### Results for crystals that contain indium (density of states near the Fermi level and Fermi velocity)

I calculated the density of states near the Fermi level and Fermi velocity of 12 crystals that contain indium with r2SCAN, using VASP 6.6.1, and the values are collected in the table below. The crystal structures I started from were relaxed with PBEsol. The column with the mean atomic mass is taken from the formula, not from the calculations.

\begin{tabular}{lrrrr}
\hline
crystal & structure & mean atomic mass (u) & DOS within 0.2 eV of the Fermi level (states/eV per atom) & mean Fermi velocity (×10⁵ m/s) \\
\hline
InBiS2 & P-6m2 & 97 & 0.18 & 4.32 \\
InAgBi & Imm2 & 144 & 0.42 & 9.71 \\
InNiAuSn & P3m1 & 122 & 0.47 & 8.05 \\
InPtSn & half-Heusler & 143 & 0.30 & 11.04 \\
InAuSi & I4mm & 113 & 0.40 & 10.97 \\
InAu2Bi & P-6m2 & 179 & 0.32 & 10.80 \\
InNiSi & I4mm & 67 & 0.51 & 8.06 \\
InTlP2 & P4/mmm & 95 & 0.35 & 8.47 \\
VInGe2 & R3m & 78 & 0.46 & 4.58 \\
InAuSn2 & P-3m1 & 137 & 0.33 & 9.66 \\
InBi & CsCl type & 162 & 0.55 & 11.67 \\
InAuPdSn & P3m1 & 134 & 0.48 & 8.42 \\
\hline
\end{tabular}

Where the mean atomic mass is higher, the Fermi velocity is mostly higher as well. Compare InBiS2 with InNiSi. The mean atomic mass of InBiS2 is 97 u, that of InNiSi 67 u, but the Fermi velocity of InBiS2, 4.32 ×10⁵ m/s, is lower than that of InNiSi, 8.06 ×10⁵ m/s. Of all the crystals here, InBi has the highest Fermi velocity, 11.67 ×10⁵ m/s, and InBiS2 the lowest Fermi velocity, 4.32 ×10⁵ m/s.